# Volume per atom, bulk modulus, Poisson's ratio and Fermi velocity across crystals that contain tantalum

Let me start with what is in the table: 15 crystals that contain tantalum and their volume per atom, bulk modulus, Poisson's ratio and Fermi velocity, each value from a VASP calculation with PBEsol.

```
crystal,volume per atom (Å³),bulk modulus (GPa),Poisson's ratio,mean Fermi velocity (×10⁵ m/s)
TaAl3 (P4/mmm),16.4,113.54,0.33,5.904
Ta3In (P4/mmm),18.4,169.64,0.30,3.686
TaCu (P4/mmm),14.6,195.55,0.36,5.252
TaNb (Cmmm),17.7,195.62,0.37,5.447
TaNb (P2_1/m),17.6,197.19,0.37,4.307
TiTaW2 (Cmm2),16.2,225.13,0.35,3.629
TaPd (P4/nmm),16.1,227.71,0.36,4.489
TaNbC2 (P-4m2),13.8,228.24,0.35,6.059
TaFe3 (Cu3Au type),11.9,246.21,0.34,3.355
TiTaPtRu (Pmmm),15.2,246.93,0.34,4.342
TaWMo2 (P2/m),15.9,275.41,0.31,7.588
TaW2Mo (Cmm2),16.0,284.20,0.30,7.375
HfTaCN (P4/mmm),11.2,314.97,0.24,9.085
TaMoC2 (P4/mmm),10.6,350.41,0.26,7.015
TaNbN2 (P-6m2),10.4,356.30,0.22,4.618
```

Broadly, crystals with a larger volume per atom have a lower bulk modulus, though not every pair follows this. Take TaPd and TaCu, though. The volume per atom of TaPd is larger, 16.1 Å³ to 14.6 Å³, but its bulk modulus, at 227.71 GPa, is higher than the 195.55 GPa of TaCu. If you put TaW2Mo next to TaNbC2, you see the tendency fail again. The volume per atom of TaW2Mo is larger (16.0 Å³ against 13.8 Å³), but its bulk modulus (284.20 GPa) is higher than that of TaNbC2 (228.24 GPa). If we take just the 3 crystals that contain molybdenum, their bulk modulus averages 303.34 GPa, against 226.42 GPa for the other crystals. Now TaAl3 and TaPd are almost equal in volume per atom, 16.4 Å³ and 16.1 Å³, yet their bulk modulus differs clearly, 113.54 GPa against 227.71 GPa. If we look down the bulk modulus column, TaNbN2 has the highest bulk modulus, 356.30 GPa, while TaAl3 has the lowest bulk modulus, 113.54 GPa.